### Tabulated longitudinal speed of sound, Poisson's ratio and elastic constant C33 of crystals of space group P3m1

For 13 crystals of space group P3m1, the longitudinal speed of sound, Poisson's ratio and elastic constant C33 were calculated with PET-OMat-S in UPET. The results are given in the following table. It should be kept in mind that the mean atomic mass follows from the composition and was not calculated.

```
crystal,longitudinal speed of sound (km/s),Poisson's ratio,C33 (GPa),mean atomic mass (u)
Ta2CrMoN4,5.107,0.433,298.33,70.7
Co6Pt2SiGe3,4.258,0.411,142.50,82.5
ScAlP2,6.070,0.396,104.57,33.5
TiCo6Si3Pb3,4.478,0.377,318.12,85.2
In2Ni2Au,3.785,0.359,200.08,108.8
Cd2HgSeS2,3.534,0.347,81.40,94.8
Mg3HgS4,4.742,0.347,80.39,50.2
Zn2Cd4Se3S3,3.942,0.338,96.60,76.1
Ni2RhRu,5.764,0.321,372.85,80.3
CoCuSnBi,3.623,0.312,130.33,112.5
TiNb3Co8,5.978,0.297,324.67,66.5
GaIn2P3,4.948,0.267,128.82,65.4
Al3Bi2As,3.879,0.256,94.33,95.6
```

As a rule, though not without exceptions, the crystals with the higher longitudinal speed of sound are those with the lower mean atomic mass. One exception is Ni2RhRu, compared with Mg3HgS4. Although the longitudinal speed of sound of Ni2RhRu is higher (5.764 km/s against 4.742 km/s), its mean atomic mass (80.3 u) is higher than that of Mg3HgS4 (50.2 u). A second exception is given by TiCo6Si3Pb3 and Zn2Cd4Se3S3. Of the two, the higher longitudinal speed of sound belongs to TiCo6Si3Pb3 (4.478 km/s, against 3.942 km/s for Zn2Cd4Se3S3), while its mean atomic mass of 85.2 u is nonetheless higher than the 76.1 u of Zn2Cd4Se3S3. Of the crystals in the table, ScAlP2 has the highest longitudinal speed of sound, at 6.070 km/s, and Cd2HgSeS2 has the lowest, at 3.534 km/s. For ScAlP2 and TiNb3Co8, the longitudinal speed of sound differs only slightly (6.070 km/s against 5.978 km/s), whereas the mean atomic mass differs markedly (33.5 u against 66.5 u).